## Computed net spin moments per atom for crystals of space group R-3m

Calculations with r2SCAN in VASP were carried out for 12 crystals of space group R-3m. The resulting net spin moments per atom are summarized in the table. Prior to these calculations, the structures were relaxed with PBE+U. It should be kept in mind that the mean atomic mass follows from the formula and is not a calculated result.

\begin{tabular}{lrr}
\hline
crystal & net moment per atom (μB) & mean atomic mass (u) \\
\hline
Rb3Co2NiF9 & 0.53 & 40.26 \\
Li4FeNi3O8 & 0.50 & 24.23 \\
Sr3VMn2O9 & 0.47 & 37.84 \\
MnCu5F8 & 0.43 & 37.48 \\
Cs4Ni3PbF12 & 0.30 & 57.14 \\
Cs4CdNi3F12 & 0.30 & 52.41 \\
Cs2Mn3SnF12 & 0.28 & 43.18 \\
Na2Li3CrF8 & 0.21 & 19.34 \\
Rb4CaFe3F12 & 0.20 & 38.87 \\
Co4NiO5 & 0.00 & 37.44 \\
Li2Fe3BiO8 & 0.00 & 37.03 \\
Zn2Co3BiO8 & 0.00 & 46.04 \\
\hline
\end{tabular}

A clear correlation between mean atomic mass and net spin moment per atom is not found in the present data. Despite almost equal mean atomic masses, 37.84 u for Sr3VMn2O9 and 37.44 u for Co4NiO5, the two differ markedly in net spin moment per atom: 0.47 μB against 0.00 μB.